For each of 9 point defects in crystals that contain sulfur, the table gives the defect formation energy and gap between filled and empty levels as calculated with rev-vdW-DF2 in Quantum ESPRESSO.

| crystal | crystal structure | defect | defect formation energy (eV) | gap between filled and empty levels (eV) |
|---|---|---|---|---|
| Ge4TeSe2S | Pm | Te-on-S antisite, cell of 32 atoms | 0.664 | 0.480 |
| WS2 | P6_3/mmc | W interstitial, cell of 25 atoms | 6.644 | 0.000 |
| Mo4Se3S5 | P3m1 | S vacancy (site 5 of 5), cell of 35 atoms | 3.285 | 0.021 |
| WMo3Te4S4 | Pm | S vacancy (site 1 of 4), cell of 23 atoms | 3.738 | 0.254 |
| PdPtSe2S2 | P-1 | Pd-on-Pt antisite (site 2 of 2), cell of 24 atoms | 0.001 | 0.224 |
| WMoS4 | P-6m2 | Cu interstitial, cell of 25 atoms | 1.530 | 0.000 |
| PdSeS | Pca2_1 | S vacancy, cell of 23 atoms | 1.809 | 0.000 |
| ZrHf2Se3S3 | P3m1 | Se-on-Hf antisite (next to 3 S and 3 Se), cell of 36 atoms | 5.125 | 0.029 |
| GeSb2S4 | R3m | H interstitial, cell of 29 atoms | 0.527 | 0.000 |

In this table, the gap between filled and empty levels and the defect formation energy show no clear relation.

The defects carry no charge, and each energy is for exchange of atoms with the pure elements.